For 13 crystals of space group C2/m, we calculated the Poisson's ratio, transverse speed of sound and volume per atom with PET-MAD-S 1.6 in UPET, and the results are collected below.

```
crystal,Poisson's ratio,transverse speed of sound (km/s),volume per atom (Å³)
Cd2Sb2O7,0.358,2.258,15.603
Cd2Bi2O7,0.347,1.805,16.591
Cd2As2O7,0.339,2.651,13.727
Cd2P2O7,0.334,3.023,12.464
Cd3Os4Si3,0.316,2.394,14.987
Na6ZnCd2,0.309,1.565,28.510
Zr4Ta3N7,0.293,3.258,11.501
ZrTa3C2,0.281,2.903,14.439
Sn2Pb2Te3Se,0.276,1.731,32.507
HfNb2MoC4,0.264,4.099,11.245
BaSrCd4P4,0.249,2.489,24.903
Hf4Ta3C7,0.225,3.418,11.811
Zr6CN5,0.225,4.498,12.310
```

The transverse speed of sound ranges from 1.565 km/s for Na6ZnCd2 up to 4.498 km/s for Zr6CN5. The transverse speed of sound and the volume per atom run roughly against each other in this table, in that a higher transverse speed of sound usually comes with a smaller volume per atom. One exception is BaSrCd4P4 against Cd2Sb2O7: BaSrCd4P4 has the higher transverse speed of sound (2.489 km/s against 2.258 km/s), yet its volume per atom is larger, at 24.903 Å³ compared with 15.603 Å³.